### Lattice parameters c of selected crystals of space group Pmn2_1 that contain selenium

The table below lists lattice parameters c for 8 crystals of space group Pmn2_1 that contain selenium, calculated with r2SCAN in the unnamed plane-wave code. Note on the mass column: it is determined by the formula and involves no calculation.

```
crystal     mean atomic mass (u)   c (Å)
FeAg2GeSe4                  82.5  6.8238
Ag3PSe4                     83.8  6.6745
ZnBeSe2                     58.1  5.4100
ZnHgSe2                    106.0  5.9189
ZnCdSe2                     83.9  6.7839
Cd2SeS                      84.0  6.9153
RuTeSe                     102.5  5.1218
CoAg2GeSe4                  82.9  6.7987
```

Of all entries, Cd2SeS has the largest lattice parameter c, at 6.9153 Å. RuTeSe has the smallest, at 5.1218 Å. Sorted by lattice parameter c, the mean atomic mass values are scattered without a clear pattern.